Films that contain silicon: work function and mean nearest-neighbour distance

None of the values below were measured. The work function and mean nearest-neighbour distance of these 14 films that contain silicon were calculated with r2SCAN in the unnamed plane-wave code.

```
crystal,crystal structure,film,work function (eV),mean nearest-neighbour distance (Å)
BaSi(100),Cmcm,7.4 Å,3.14,2.919
Th2SiGe(010),Pmc2_1,17.6 Å,3.34,2.893
NbSi2(100),I4/mmm,8.2 Å,4.48,2.575
ZrTiSi2Ge2(110),F222,4.4 Å,4.33,2.547
MoSi2(110),I4/mmm,9.0 Å,4.13,2.535
LaNiSi(100),I4_1md,8.4 Å,3.16,2.523
Zr2HfTiSi4(100),–,"8 Å, Hf at the surface",3.53,2.515
TiSiGe(001),C2/c,8.7 Å,3.78,2.514
IrSi(100),–,"8 Å, Si at the surface",5.08,2.367
CoNi2PtSi2Ge2(001),–,"9 Å, Pt at the surface",4.74,2.355
Ni2Pd4Si3(010),Amm2,21.2 Å,4.72,2.353
NiPdSiGe(100),Pmn2_1,10.0 Å,4.67,2.334
NiPtSi2(010),Pmc2_1,17.2 Å,4.71,2.315
CoSi2(110),fluorite,9.4 Å,4.96,2.282
```

As a rule, the work function falls as the mean nearest-neighbour distance rises in this table. The tendency has exceptions, among them NbSi2(100) and Zr2HfTiSi4(100). Although the mean nearest-neighbour distance of NbSi2(100) is larger, at 2.575 Å against 2.515 Å, its work function is larger: 4.48 eV against 3.53 eV. ZrTiSi2Ge2(110) and LaNiSi(100) have nearly the same mean nearest-neighbour distance, 2.547 Å and 2.523 Å, but clearly different work functions: 4.33 eV and 3.16 eV.